This table holds calculated band gaps for 10 crystals that contain iodine. The calculations used r2SCAN+D3(BJ) and were run in VASP 6.6.1. The geometries come from a prior relaxation carried out with PBEsol. The mean atomic mass in the table is not a result of the calculations. It follows from the formula of each crystal.

| crystal | structure | band gap (eV) | mean atomic mass (u) |
|---|---|---|---|
| Hg2AsI | R3m | 0.00 | 150.8 |
| In2Sn2IBrO6 | Fmmm | 0.00 | 64.2 |
| InSnIO3 | Pmmm | 0.00 | 68.1 |
| Na3SbAs2I2 | Fmm2 | 0.00 | 74.3 |
| K6I3N | Fm-3m | 0.16 | 62.9 |
| Zn2AsI | R3m | 0.81 | 83.1 |
| CuI | zinc blende | 1.75 | 95.2 |
| RbPb2I5 | I4/mcm | 2.28 | 141.8 |
| CsKAg4IBrCl4 | Pm | 2.60 | 79.3 |
| Sn2IF3 | Cmcm | 2.64 | 70.2 |

There is no clear trend linking the band gap to the mean atomic mass in these results. The mean band gap is 0.27 eV for the 3 crystals that contain arsenic and 1.35 eV for all other crystals in the table.